# Calculated maximum atomic spin moment and density of states near the Fermi level for point defects in crystals that contain niobium

For 8 point defects in crystals that contain niobium the table gives maximum atomic spin moment and density of states near the Fermi level. The numbers were calculated with PBE, run in CP2K. The crystal structures were relaxed beforehand with PBEsol, a different method from the one used here.

| crystal | crystal structure | defect | max. spin moment of an atom (μB) | DOS within 0.4 eV of the Fermi level (states/eV per atom) |
|---|---|---|---|---|
| Zr2HfTi2NbN6 | Amm2 | V-doped, cell of 24 atoms | 1.47 | 0.425 |
| TaNbC2 | C2/m | Cr-doped, cell of 32 atoms | 0.00 | 0.377 |
| NbMoN2 | P-3m1 | Mn-doped, cell of 32 atoms | 4.02 | 0.361 |
| TiNbSi4 | F222 | Mn-doped, cell of 36 atoms | 1.91 | 0.326 |
| Nb3CrS6 | P6_322 | Nb vacancy (site 1 of 2), cell of 39 atoms | 3.10 | 0.245 |
| Nb4VS8 | P6_3/mmc | S interstitial, cell of 27 atoms | 1.96 | 0.238 |
| Sr2NbRuO6 | I4/m | Nb-on-Sr antisite, cell of 30 atoms | 0.00 | 0.224 |
| Nb2W2CN3 | Pm | Mn-doped, cell of 24 atoms | 2.77 | 0.182 |

Split the table: the 3 crystals that contain nitrogen average 2.75 μB in maximum atomic spin moment, the remaining ones 1.39 μB. In this table, maximum atomic spin moment and density of states near the Fermi level show no clear relation.